Minimum direct gap and effective hole mass across crystals that contain hafnium

FLEUR MaX-R8.1 calculations with LDA (VWN) give the minimum direct gap and effective hole mass of the 7 crystals that contain hafnium listed here. Before these calculations, each structure was relaxed with PBEsol. Mean atomic masses are taken from the formulas rather than computed.

```
crystal,structure,minimum direct gap (eV),hole mass (mₑ),mean atomic mass (u)
HfSi5N8,F-43m,3.3,1.4,30.78
HfNiGe,half-Heusler,1.2,0.5,103.27
HfSiC2,P3m1,1.3,0.9,57.65
HfGeO4,Cmmm,1.5,1.7,52.52
ZrHf3O8,Amm2,4.4,1.2,62.89
BaHfAl2O6,P4/mmm,2.5,2.2,46.58
HfPtGe,half-Heusler,1.2,0.3,148.73
```

BaHfAl2O6 has the largest effective hole mass (2.2 mₑ), HfPtGe the smallest (0.3 mₑ). Where the effective hole mass is larger, the mean atomic mass is usually lower. An exception is HfGeO4: its effective hole mass is larger than that of HfSi5N8 (1.7 mₑ against 1.4 mₑ), yet its mean atomic mass is higher (52.52 u against 30.78 u). The mean effective hole mass is 1.7 mₑ for the 3 crystals that contain oxygen and 0.8 mₑ for all others.